The following table holds calculated values of the density of states near the Fermi level and work function for 11 films with (110) faces that contain tin. The calculations were done with r2SCAN in VASP 6.6.1. All structures used here had first been relaxed with PBEsol.

| crystal | crystal structure | film | DOS within 0.2 eV of the Fermi level (states/eV per atom) | work function (eV) |
|---|---|---|---|---|
| MnRh2Sn(110) | Heusler | 4.4 Å | 0.6 | 4.56 |
| Ti7Ru14Si5Sn2(110) | – | 15 Å, Sn at the surface | 0.3 | 4.29 |
| GeSnSb2(110) | I-42d | 8.6 Å | 0.4 | 4.29 |
| PdSn4(110) | Ccce | 8.4 Å | 0.4 | 4.32 |
| Au3Sn2Bi(110) | – | 15 Å, Bi at the surface | 0.4 | 4.23 |
| Be5Sn5Bi4Sb6(110) | – | 11 Å, Bi at the surface | 0.1 | 4.30 |
| La5Al3Ge5Sn2(110) | – | 8 Å, Sn at the surface | 0.5 | 3.66 |
| SnAs(110) | – | 12 Å, Sn at the surface | 0.4 | 4.60 |
| CuAu2Sn(110) | P4mm | 10.1 Å | 0.4 | 4.68 |
| AuSn(110) | – | 15 Å, Sn at the surface | 0.4 | 4.37 |
| AgAu2Sn3(110) | – | 15 Å, Ag at the surface | 0.4 | 4.15 |

In this table, the density of states near the Fermi level does not follow the work function in any clear way. The largest work function in the table is found for CuAu2Sn(110) (4.68 eV), and the smallest for La5Al3Ge5Sn2(110) (3.66 eV).